**Defect formation energy, maximum shift of a host atom and outward shift of the neighbours computed for point defects in crystals that contain phosphorus**

This section treats 7 point defects in crystals that contain phosphorus. The table gives their defect formation energy, maximum shift of a host atom and outward shift of the neighbours, each computed with SevenNet-l3i5 in SevenNet.

| crystal | crystal structure | defect | defect formation energy (eV) | max. shift of a host atom (Å) | mean outward shift of neighbours (Å) |
|---|---|---|---|---|---|
| Al5GaP6 | P31m | P vacancy (site 1 of 3), cell of 35 atoms | 3.6 | 0.292 | 0.14 |
| Ga3PO7 | R3m | Ga vacancy, cell of 32 atoms | 9.5 | 0.281 | 0.11 |
| Hf2AsP | P6_3/mmc | As vacancy, cell of 31 atoms | 3.4 | 0.065 | 0.06 |
| Ga4As3P | P-43m | Ga-on-P antisite, cell of 32 atoms | 1.6 | 0.052 | 0.05 |
| LuPO4 | I4_1/amd | P-on-Lu antisite, cell of 36 atoms | 9.4 | 0.305 | 0.02 |
| Al3BAs2P2 | P3m1 | P-on-Al antisite (next to 4 As), cell of 32 atoms | 1.5 | 0.071 | −0.01 |
| In3AsP2 | P3m1 | As vacancy, cell of 23 atoms | 2.2 | 0.164 | −0.15 |

Crystals with a higher defect formation energy mostly have a larger maximum shift of a host atom as well. One exception concerns the Ga vacancy in Ga3PO7 and the P vacancy in Al5GaP6: the Ga vacancy in Ga3PO7 has the higher defect formation energy, 9.5 eV compared with 3.6 eV, but its maximum shift of a host atom, 0.281 Å, is smaller than the 0.292 Å of the P vacancy in Al5GaP6. The Ga vacancy in Ga3PO7 shows the highest defect formation energy in the table (9.5 eV), while the P-on-Al antisite in Al3BAs2P2 shows the lowest (1.5 eV). The defects are neutral, and their energies refer to atoms exchanged with the pure elements.